## Crystals of 5 elements: band gap, formation energy and mean nearest-neighbour distance

Using VASP with r2SCAN, we computed the band gap, formation energy and mean nearest-neighbour distance of 14 crystals of 5 elements. The table summarizes the results.

```
crystal        structure  band gap (eV)  formation energy (eV/atom)  mean nearest-neighbour distance (Å)
TaNbW2Si6Ge2          Pm           0.00                     -0.2690                               2.6385
CoPd3Te2SeS         P3m1           0.00                     -0.2103                               2.6043
Ta3Nb2VAs3P3          C2           0.00                     -0.8103                               2.5235
ZnCuAgSnSe4           C2           0.19                     -0.4511                               2.4745
CdCu2SnSe2S2          P1           0.15                     -0.4746                               2.3770
Cu2HgGeTeS3           Cm           0.20                     -0.2976                               2.3528
ZrHfTiAlN           Amm2           0.00                     -1.0869                               2.3050
Ca2Fe2BrClO4          Cm           0.84                     -2.2730                               2.1930
BaSrTiNbO6          Pmmm           0.00                     -3.3268                               2.1704
Al2Ga3InAs3N3       P31m           0.00                     -0.4375                               2.1033
LaTiAlPbO6      P4_2/mmc           2.52                     -3.0931                               2.0813
LaTiTaNbO8            P2           0.38                     -3.2496                               1.9618
GaInCu2W4O16          C2           0.85                     -2.0172                               1.8897
ZrHfSiSnO8         I-4m2           4.20                     -3.0133                               1.8375
```

Looking across the table, formation energy and mean nearest-neighbour distance mostly move together, a higher formation energy usually meaning a larger mean nearest-neighbour distance. Compare GaInCu2W4O16 and BaSrTiNbO6: GaInCu2W4O16 has the higher formation energy, -2.0172 eV/atom against -3.3268 eV/atom, yet its mean nearest-neighbour distance of 1.8897 Å is smaller than the 2.1704 Å found for BaSrTiNbO6. Of all entries, TaNbW2Si6Ge2 has the largest mean nearest-neighbour distance, at 2.6385 Å, and ZrHfSiSnO8 the smallest, at 1.8375 Å.